## Table of maximum shift of a host atom, outward shift of the neighbours and defect formation energy for gallium vacancies

The table lists the maximum shift of a host atom, outward shift of the neighbours and defect formation energy of 9 gallium vacancies, all calculated with PET-OMAD-S in UPET.

\begin{tabular}{lrrrrr}
\hline
crystal & crystal structure & defect & max. shift of a host atom (Å) & mean outward shift of neighbours (Å) & defect formation energy (eV) \\
\hline
GaIn3Sb3P & Amm2 & Ga vacancy, cell of 31 atoms & 0.6 & -0.5 & 1.8 \\
AlGaInSb3 & Cm & Ga vacancy, cell of 35 atoms & 0.5 & -0.4 & 2.1 \\
Ga4SnSe7 & Pc & Ga vacancy (site 3 of 4), cell of 23 atoms & 1.5 & -0.2 & 2.7 \\
Li3Ga2 & R-3m & Ga vacancy, cell of 34 atoms & 2.2 & -0.2 & 1.2 \\
GaAlP2 & P3m1 & Ga vacancy (site 2 of 3), cell of 35 atoms & 0.2 & -0.1 & 4.5 \\
Ga2GeTe4 & – & Ga vacancy (site 1 of 2), sheet, cell of 27 atoms & 0.5 & -0.1 & 1.3 \\
AlGaAu & R-3m & Ga vacancy, cell of 23 atoms & 0.1 & 0.0 & 1.1 \\
Al4Ga2As3N3 & P3m1 & Ga vacancy (4-fold site), cell of 35 atoms & 0.4 & 0.1 & 0.1 \\
GaInTe2 & P4/mmm & Ga vacancy, cell of 31 atoms & 0.1 & 0.1 & 0.6 \\
\hline
\end{tabular}

The calculated defect formation energy was highest for the Ga vacancy in GaAlP2 (4.5 eV) and lowest for the Ga vacancy in Al4Ga2As3N3 (0.1 eV). In most cases, a larger outward shift of the neighbours went with a lower defect formation energy. The tendency did not hold for the Ga vacancy in GaAlP2 and the Ga vacancy in GaIn3Sb3P. The Ga vacancy in GaAlP2 had an outward shift of the neighbours of −0.1 Å and a defect formation energy of 4.5 eV, while the Ga vacancy in GaIn3Sb3P had −0.5 Å and 1.8 eV, so the larger outward shift of the neighbours came with the higher defect formation energy.

The defects carried no charge. Their energies referred to exchange of atoms with the pure elements.